Maximum gap near the Fermi level, change in volume per atom and distance to the site's neighbours across point defects in crystals that contain germanium

The maximum gap near the Fermi level, change in volume per atom and distance to the site's neighbours below are computed values. We got them with PBEsol in GPAW 26.7.0, for 8 point defects in crystals that contain germanium.

```
crystal  crystal structure                      defect  max. gap near the Fermi level (eV)  change in volume (%)  mean distance to neighbours (Å)
Si5Ge3                 R3m   C-doped, cell of 48 atoms                               0.292                  -2.5                            2.067
SiGe           zinc blende                     6.25% C                               0.337                  -4.3                            1.993
TiGe3O8               C2/m                     6.25% N                               0.773                   0.8                            1.939
Si2GeN4               Imma   S-doped, cell of 28 atoms                               1.021                   5.0                            2.222
GeSe2                I-42d                      25% Al                               1.033                  -4.8                            2.403
GeSnSe4                I-4                      20% Al                               1.097                  -4.1                            2.407
ZrPtGe        half-Heusler  Co-doped, cell of 24 atoms                               1.112                  -1.7                            2.540
GeSn3O8               Immm   H-doped, cell of 24 atoms                               1.392                   2.3                            2.152
```

The distance to the site's neighbours runs from 1.939 Å for TiGe3O8 with 6.25% N up to 2.540 Å for Co-doped ZrPtGe. Put the distance to the site's neighbours next to the maximum gap near the Fermi level. Mostly, when one goes up, so does the other.

The trend isn't perfect. Compare C-doped Si5Ge3 with TiGe3O8 with 6.25% N. Distance to the site's neighbours: 2.067 Å and 1.939 Å. Maximum gap near the Fermi level: 0.292 eV and 0.773 eV. So C-doped Si5Ge3 has the larger distance to the site's neighbours, but its maximum gap near the Fermi level is smaller. Now group them. Crystals that contain silicon: 3 of them, mean distance to the site's neighbours 2.094 Å. All the others: mean distance to the site's neighbours 2.288 Å.